**Summary of band gap, formation energy, density and lattice parameter a for crystals of space group P-43m that contain nickel**

For 8 crystals of space group P-43m that contain nickel, the band gap, formation energy, density and lattice parameter a were calculated with r2SCAN in the unnamed plane-wave code. The results are given in the following table.

| crystal | band gap (eV) | formation energy (eV/atom) | density (g/cm³) | a (Å) |
|---|---|---|---|---|
| Mn4Al4CoNi3Si4 | 0.000 | -0.3464 | 6.365 | 5.61 |
| ZrTi3Ni4Ge4 | 0.752 | -0.7639 | 6.873 | 5.68 |
| Al4Ni5Cu7 | 0.000 | -0.2923 | 7.599 | 5.70 |
| Ti4Ni3PtGe4 | 0.403 | -0.7919 | 7.611 | 5.71 |
| Zr3TiNi4Ge4 | 0.779 | -0.8195 | 7.198 | 5.80 |
| Ti4NiPt3Ge4 | 0.809 | -0.9088 | 9.236 | 5.87 |
| Ga3In5Ni4 | 0.000 | -0.1916 | 7.900 | 5.98 |
| Lu3YNi4Sb4 | 0.327 | -0.9701 | 9.077 | 6.25 |

Of the crystals in the table, Lu3YNi4Sb4 has the largest lattice parameter a, at 6.25 Å, and Mn4Al4CoNi3Si4 has the smallest, at 5.61 Å. The data indicate that lattice parameter a and density tend to increase together. A larger lattice parameter a is mostly accompanied by a higher density. This does not hold for Zr3TiNi4Ge4 and Al4Ni5Cu7. The lattice parameter a is 5.80 Å for Zr3TiNi4Ge4 and 5.70 Å for Al4Ni5Cu7, whereas the density is 7.198 g/cm³ for Zr3TiNi4Ge4 and 7.599 g/cm³ for Al4Ni5Cu7, so that the density of Zr3TiNi4Ge4 is lower.